## Results on minimum direct gaps for crystals of three elements

For 9 crystals of three elements, the minimum direct gaps have been calculated with r2SCAN+D4, using VASP 6.6.1. The results are collected in the table below. Before the present calculations, r2SCAN+D3(BJ) had been used to relax the crystal structures. It should be stated that the mean atomic mass follows from the formula alone and is not a calculated quantity.

```
crystal	structure	minimum direct gap (eV)	mean atomic mass (u)
LiHO	P4/nmm	5.03	8.0
CdPSe3	R-3	1.97	76.1
Al8Se7S	Pm	1.53	50.0
AlIn7S8	Cm	1.49	68.0
AlB7P8	Pmm2	0.80	21.9
Sb2Te2Se	R3m	0.53	115.5
BiSbTe3	P2_1/m	0.50	142.7
BiSbTe3	P2/m	0.47	142.7
Bi4Te3S3	C2/m	0.18	131.5
```

Among all entries, the minimum direct gap is largest for LiHO, with 5.03 eV, and smallest for Bi4Te3S3, with 0.18 eV. Crystals with a higher mean atomic mass tend to have a smaller minimum direct gap, although the relation is not strict. CdPSe3 and AlB7P8 form an exception: the higher mean atomic mass belongs to CdPSe3 (76.1 u, compared with 21.9 u), whereas its minimum direct gap (1.97 eV) is larger than that of AlB7P8 (0.80 eV). A distinction can be drawn between the 4 crystals that contain tellurium, with a mean minimum direct gap of 0.42 eV, and the rest, with 2.16 eV.